### Maximum gap near the Fermi level and maximum atomic spin moment computed for point defects in crystals that contain tungsten

Calculated quantities: maximum gap near the Fermi level and maximum atomic spin moment. Set: 6 point defects in crystals that contain tungsten. Method: HSE06. Program: the unnamed code. Structures used in these calculations had been relaxed with r2SCAN.

| crystal | crystal structure | defect | max. gap near the Fermi level (eV) | max. spin moment of an atom (μB) |
|---|---|---|---|---|
| CaWO4 | I4_1/a | Bi-doped, cell of 48 atoms | 4.33 | 0.19 |
| Sr2MgWO6 | I4/m | Mg vacancy, cell of 39 atoms | 3.75 | 0.32 |
| WO3 | P4/nmm | W vacancy, cell of 31 atoms | 0.49 | 2.16 |
| Ba2CaWO6 | I4/m | K-doped, cell of 30 atoms | 3.97 | 0.09 |
| BaWO4 | I4_1/a | Rb-doped, cell of 24 atoms | 5.70 | 0.20 |
| ZnWO4 | P2/c | P-doped, cell of 24 atoms | 1.93 | 0.31 |

Crystals with a larger maximum gap near the Fermi level mostly have a smaller maximum atomic spin moment. Rb-doped BaWO4 and K-doped Ba2CaWO6 deviate from this tendency. Rb-doped BaWO4 has the larger maximum gap near the Fermi level of the two (5.70 eV against 3.97 eV), yet its maximum atomic spin moment is larger than that of K-doped Ba2CaWO6 (0.20 μB against 0.09 μB). Maximum gap near the Fermi level ranges from 0.49 eV for the W vacancy in WO3 to 5.70 eV for Rb-doped BaWO4.